Calculated band gaps of crystals of space group C2/m

The table lists the band gaps of 17 crystals of space group C2/m, calculated with revPBE in GPAW. The geometries come from a prior relaxation with PBE. Unlike the calculated columns, the mean atomic mass comes from the formula.

| crystal | mean atomic mass (u) | band gap (eV) |
|---|---|---|
| Sn6Se5S | 95 | 0.0 |
| SiGeSn2 | 85 | 0.0 |
| CoNi3Si8 | 38 | 0.0 |
| Zr2HfVS8 | 56 | 0.0 |
| Ag2SnPbS4 | 84 | 0.0 |
| ZrHfH4 | 46 | 0.0 |
| Zr2HfWS8 | 67 | 0.0 |
| Sc4Al3N7 | 26 | 0.7 |
| Sc2Al2InN5 | 33 | 1.3 |
| In2Ge2O7 | 44 | 1.9 |
| In2Si2O7 | 36 | 2.8 |
| Sc4GeO8 | 29 | 3.3 |
| MgTiO3 | 24 | 3.6 |
| MgHfO3 | 50 | 3.9 |
| MgZrO3 | 33 | 4.2 |
| Sc2Si2O7 | 23 | 4.4 |
| MgSiO3 | 20 | 4.6 |

Down the group, the band gap does not change in one direction: MgTiO3 3.6 eV, MgZrO3 4.2 eV, MgHfO3 3.9 eV. Across the table, a higher mean atomic mass generally occurs with a smaller band gap. Compared with Sc4Al3N7, MgHfO3 has a higher mean atomic mass (50 u versus 26 u) and yet a larger band gap (3.9 eV versus 0.7 eV). Averaged over the 8 crystals that contain oxygen, the band gap is 3.6 eV, against 0.2 eV for the rest.